### A table of mean nearest-neighbour distance and work function for films that contain bismuth

The table below lists the mean nearest-neighbour distance and work function of 11 films that contain bismuth, all calculated with LDA in SIESTA 5.4.2.

```
crystal          crystal structure                     film  mean nearest-neighbour distance (Å)  work function (eV)
CrPtBiSb(10-10)                  –   7 Å, Bi at the surface                                2.704               4.418
GaInBiSb(11-20)                R3m                    6.8 Å                                2.727               4.489
PdBiSb(001)                    P-1                   12.6 Å                                2.750               4.152
Bi3Sb2(11-20)                    –  12 Å, Sb at the surface                                2.902               4.746
Na11Au4Bi5(110)                  –  13 Å, Au at the surface                                2.993               3.791
Sn2Bi3(11-20)                    –  12 Å, Sn at the surface                                2.994               4.149
Na11Ag4Bi5(110)                  –  13 Å, Ag at the surface                                3.018               3.709
KNa2Bi(10-10)                    –    9 Å, K at the surface                                3.034               1.734
In2Bi3(11-20)                    –  12 Å, In at the surface                                3.067               3.796
InBi(100)                   P4/nmm                    9.8 Å                                3.076               4.108
Na3Bi(110)                       –  13 Å, Na at the surface                                3.167               3.189
```

- No other crystal in the table reaches the mean nearest-neighbour distance of Na3Bi(110), 3.167 Å, and none falls below that of CrPtBiSb(10-10), 2.704 Å.
- In most rows, work function and mean nearest-neighbour distance pull in opposite directions: a larger work function usually comes with a smaller mean nearest-neighbour distance.
- The rule does not hold for every pair. InBi(100) has a larger work function than Na11Ag4Bi5(110) (4.108 eV against 3.709 eV), yet a larger mean nearest-neighbour distance (3.076 Å against 3.018 Å).